## Calculated maximum atomic spin moment and gap between filled and empty levels of point defects in crystals that contain zinc

The following 6 point defects in crystals that contain zinc were calculated with HSE06, using VASP. For each crystal the table shows the maximum atomic spin moment and gap between filled and empty levels. We took the structures as relaxed with PBE and did not relax them again.

```
crystal      crystal structure                                                                                              defect  max. spin moment of an atom (μB)  gap between filled and empty levels (eV)
ScZnInO4                  Imma                                                                        In vacancy, cell of 27 atoms                               0.5                                     0.181
ZnGa2Se4                   I-4                                   In-doped, +3% biaxial strain in the (001) plane, cell of 35 atoms                               0.1                                     0.000
ZnSe                  wurtzite                                                    12.5% Fe, +2% biaxial strain in the (0001) plane                               3.6                                     2.097
Cs6ZnCdBr10              I-42m                                                Br vacancy (next to 8 Br and 6 Cs), cell of 35 atoms                               0.1                                     0.000
ZnBeS2                    P3m1  Be-on-S antisite (next to 3 Be and 1 Zn), −3% biaxial strain in the (0001) plane, cell of 36 atoms                               0.4                                     0.679
MgZnSeS                   P3m1                                                                    H interstitial, cell of 37 atoms                               0.2                                     0.574
```

The gap between filled and empty levels and the maximum atomic spin moment tend to go together in this table: a larger gap between filled and empty levels usually comes with a larger maximum atomic spin moment. The Be-on-S antisite in ZnBeS2 and the In vacancy in ScZnInO4 go against this trend. The Be-on-S antisite in ZnBeS2 has the larger gap between filled and empty levels of the two (0.679 eV against 0.181 eV), yet its maximum atomic spin moment (0.4 μB) is smaller than that of the In vacancy in ScZnInO4 (0.5 μB).